For 11 point defects in crystals that contain indium I ran GFN1-xTB calculations in tblite. The table shows the resulting change in volume per atom and distance to the site's neighbours.

| crystal | crystal structure | defect | change in volume (%) | mean distance to neighbours (Å) |
|---|---|---|---|---|
| Ga5In2As2P5 | R3m | 25% Se | 1.65 | 2.553 |
| Al3InP4 | P-4m2 | Pb-doped, cell of 32 atoms | 1.42 | 2.686 |
| GaInAsP | P-4m2 | Cd-doped, +1.5% biaxial strain in the (001) plane, cell of 32 atoms | 1.26 | 2.655 |
| AlGaInP3 | P3m1 | Hg-doped, cell of 36 atoms | 1.06 | 2.615 |
| AlGaIn3P5 | R3m | Sb-doped, cell of 40 atoms | 0.49 | 2.616 |
| Ga2InAs2P | P3m1 | 5.56% S | 0.41 | 2.560 |
| Ga2InP3 | Cm | As-doped, −3.6% biaxial strain in the (11-20) plane, cell of 24 atoms | 0.24 | 2.484 |
| InAs | I-4m2 | 6.25% S, −1% biaxial strain in the (001) plane | 0.24 | 2.604 |
| Ga5InAs6 | P3m1 | Zn-doped, cell of 48 atoms | −0.11 | 2.506 |
| Ga3InAs4 | Amm2 | Zn-doped, cell of 32 atoms | −0.20 | 2.507 |
| AlIn6As2P5 | R3m | 16.7% Si | −4.20 | 2.403 |

The change in volume per atom and the distance to the site's neighbours follow each other fairly well: a larger change in volume per atom mostly means a larger distance to the site's neighbours, with some exceptions. One case that doesn't fit is Ga5In2As2P5 with 25% Se compared with Sb-doped AlGaIn3P5. The change in volume per atom of Ga5In2As2P5 with 25% Se is 1.65 % and that of Sb-doped AlGaIn3P5 is 0.49 %, but the distance to the site's neighbours of Ga5In2As2P5 with 25% Se (2.553 Å) is smaller than the 2.616 Å of Sb-doped AlGaIn3P5. As-doped Ga2InP3 and Zn-doped Ga3InAs4 break the trend as well. As-doped Ga2InP3 has the larger change in volume per atom of the two (0.24 % vs. −0.20 %), but its distance to the site's neighbours of 2.484 Å is smaller than the 2.507 Å I get for Zn-doped Ga3InAs4.